# Point defects in crystals that contain aluminium: maximum shift of a host atom and outward shift of the neighbours

Each row is one of 13 point defects in crystals that contain aluminium. The columns give the maximum shift of a host atom and outward shift of the neighbours. These are calculated values, obtained with PBEsol in VASP 6.6.1.

| crystal | crystal structure | defect | max. shift of a host atom (Å) | mean outward shift of neighbours (Å) |
|---|---|---|---|---|
| Al5InSb6 | Pm | Sb vacancy (site 4 of 6), cell of 23 atoms | 1.15 | -0.25 |
| ScAlGaInO6 | R3 | Ga vacancy, cell of 39 atoms | 0.36 | 0.23 |
| GaAlSb2 | R3m | Ga vacancy, cell of 27 atoms | 0.34 | -0.33 |
| AlGaO3 | Cm | Ga vacancy (6-fold site), cell of 29 atoms | 0.32 | 0.16 |
| Al6CuPt2 | P-3m1 | Pt-on-Al antisite (next to 6 Al, 3 Cu and 1 Pt), cell of 36 atoms | 0.16 | -0.03 |
| Al2O3 | C2/m | O vacancy (site 2 of 3), cell of 29 atoms | 0.15 | -0.08 |
| Al10WMo | P312 | Al vacancy (site 4 of 5), cell of 35 atoms | 0.14 | -0.03 |
| AlGa2InP4 | P-4m2 | In-on-Ga antisite, cell of 32 atoms | 0.14 | 0.13 |
| AlGaInSb3 | Cm | Ga-on-In antisite (site 1 of 2), cell of 24 atoms | 0.13 | -0.12 |
| AlCo | R-3m | Al-on-Co antisite, cell of 32 atoms | 0.11 | 0.04 |
| Al3NiCuPt | I4/mmm | Al-on-Cu antisite, cell of 24 atoms | 0.11 | 0.03 |
| Ti3TaAl8 | Cm | Al vacancy (site 1 of 5), cell of 23 atoms | 0.09 | -0.02 |
| CeAl2 | cubic Laves | Al vacancy, cell of 23 atoms | 0.09 | -0.04 |

Knowing the maximum shift of a host atom of a crystal here does not help predict its outward shift of the neighbours. The 3 crystals that contain antimony have a mean maximum shift of a host atom of 0.54 Å. The others have a mean of 0.17 Å.